**Calculated net spin moment per atom and mean nearest-neighbour distance for single layers that contain selenium**

Below are 7 single layers that contain selenium. For each, the net spin moment per atom and mean nearest-neighbour distance were calculated with LDA, using GPAW 26.7.0.

| crystal | net moment per atom (μB) | mean nearest-neighbour distance (Å) |
|---|---|---|
| MnSnP2Se6 | 0.5 | 2.3220 |
| HfVSeS3 | 0.1 | 2.3941 |
| CrSe2 | 0.6 | 2.4221 |
| MnGe2Se4 | 0.4 | 2.4913 |
| VTeSe | 0.3 | 2.5105 |
| Zr2VSe6 | 0.1 | 2.5322 |
| FeBi2Se4 | 0.6 | 2.7067 |

For these crystals, the mean nearest-neighbour distance and the net spin moment per atom appear to be unrelated. The mean net spin moment per atom is 0.2 μB among the 3 crystals that contain vanadium. It is 0.5 μB among all other entries.